### Crystals that contain iodine: bulk modulus, transverse speed of sound, shear modulus and formation energy

Calculated with PET-OMAD-S in UPET: bulk modulus, transverse speed of sound, shear modulus and formation energy of 14 crystals that contain iodine.

```
crystal     structure  bulk modulus (GPa)  transverse speed of sound (km/s)  shear modulus (GPa)  formation energy (eV/atom)
Na4H3I          Pm-3m                  17                               2.4                 11.6                     -0.3009
Cd4P6ICl           C2                  47                               2.2                 23.1                     -0.3164
Li4H3I          Pm-3m                  31                               2.8                 15.9                     -0.3382
K4H3I           Pm-3m                  15                               2.3                  9.5                     -0.4414
Li4HI3          Pm-3m                  23                               2.0                 14.6                     -0.9534
K4HI3           Pm-3m                  13                               1.6                  6.8                     -1.1827
BaSrIN            R3m                  39                               2.0                 20.8                     -1.1947
LiI       zinc blende                  15                               0.8                  2.1                     -1.3311
CsPbICl2       P4/mmm                  20                               1.2                  6.6                     -1.3889
KNa3I4          Pm-3m                  14                               1.4                  7.5                     -1.4056
Rb4I3Br         Pm-3m                  10                               1.2                  5.2                     -1.6539
Cs4I3Br         Im-3m                  13                               1.3                  7.9                     -1.7121
Cs4IBr3         Im-3m                  14                               1.3                  8.4                     -1.8183
Ba4I7Cl            Pm                  21                               1.2                  7.5                     -2.0330
```

-0.3009 eV/atom for Na4H3I is the highest formation energy listed. The lowest is -2.0330 eV/atom, for Ba4I7Cl. Crystals with a higher transverse speed of sound mostly have a higher formation energy as well.

The tendency does not always hold. For Cs4IBr3, the transverse speed of sound is higher than for LiI (1.3 km/s against 0.8 km/s), and still its formation energy is lower (-1.8183 eV/atom against -1.3311 eV/atom). The same break shows for Cs4I3Br against CsPbICl2. With the higher transverse speed of sound, 1.3 km/s against 1.2 km/s, Cs4I3Br still has a formation energy that is lower, -1.7121 eV/atom against -1.3889 eV/atom. Of the crystals listed, 5 contain hydrogen. For them the formation energy averages -0.6433 eV/atom. The remaining crystals average -1.4282 eV/atom. Down the group the formation energy shows no consistent rise or fall: Li4H3I -0.3382 eV/atom, Na4H3I -0.3009 eV/atom, K4H3I -0.4414 eV/atom.